Maximum atomic spin moments, calculated with r2SCAN in VASP 6.6.1, for 14 crystals that contain fluorine. Values are below. Structures were relaxed beforehand with a different method, PBE+U. Mean atomic mass here is a formula value, not an output of the runs.

```
crystal	structure	mean atomic mass (u)	max. spin moment of an atom (μB)
Cs2KCoF5	P4/mbm	50.98	2.71
ZrTlCoF7	Cmcm	48.75	2.77
Rb2MnCuF6	Fm-3m	40.34	4.40
VInCu2F7	Imma	38.71	2.56
Rb4Mg3MnF12	R-3m	34.89	4.63
RbKCrF5	C2/m	33.94	2.85
KVCdF7	Cmcm	33.54	1.00
K3FeNi2F9	P6_3/mmc	30.77	3.65
Ni3PO4F3	R3	29.82	1.71
LiCr2Cu3F12	Cmmm	29.42	2.90
LiFe5O4F8	Cmmm	27.90	4.14
KTi2VF10	Fdd2	26.84	2.57
LiFeCoF6	P321	26.19	4.28
Na2V2O3F2	C2/m	25.98	1.75
```

- Mean atomic mass shows no clear dependence on maximum atomic spin moment in these rows.
- Maximum atomic spin moment is almost equal for VInCu2F7 and KTi2VF10, at 2.56 μB and 2.57 μB. But mean atomic mass is 38.71 u for VInCu2F7 and 26.84 u for KTi2VF10.
- Maximum atomic spin moment runs from 1.00 μB for KVCdF7 up to 4.63 μB for Rb4Mg3MnF12.